**Calculated minimum direct gap, minimum optical phonon frequency and elastic constant C44 for crystals that contain tin**

For 7 crystals that contain tin, the table gives the minimum direct gap, minimum optical phonon frequency and elastic constant C44 calculated with LDA in CP2K 2026.2.

| crystal | structure | minimum direct gap (eV) | min. optical phonon at Γ (cm⁻¹) | C44 (GPa) |
|---|---|---|---|---|
| TiSn3S8 | R-3m | 0.3 | -69 | 28.19 |
| Sn3N4 | P6_3/m | 0.6 | 64 | 41.37 |
| Cs2HgSnTe4 | I-42m | 1.0 | 26 | 7.75 |
| SnS2 | Fd-3m | 1.1 | 59 | 39.19 |
| Si4Ge5Sn | I-4 | 1.2 | 101 | 68.83 |
| SnC7 | P-43m | 1.7 | 336 | 274.04 |
| SnSiO4 | F-43m | 3.2 | -141 | 40.92 |

The table shows a tendency for a higher elastic constant C44 to go along with a higher minimum optical phonon frequency. SnSiO4 and Cs2HgSnTe4 go against this tendency. The elastic constant C44 of SnSiO4 is higher (40.92 GPa against 7.75 GPa), but its minimum optical phonon frequency is lower (-141 cm⁻¹ against 26 cm⁻¹). With 336 cm⁻¹, SnC7 has the highest minimum optical phonon frequency listed, while SnSiO4 has the lowest at -141 cm⁻¹. Negative entries in the frequency table below should be read as imaginary frequencies. Where they occur, the structure is not stable in this form.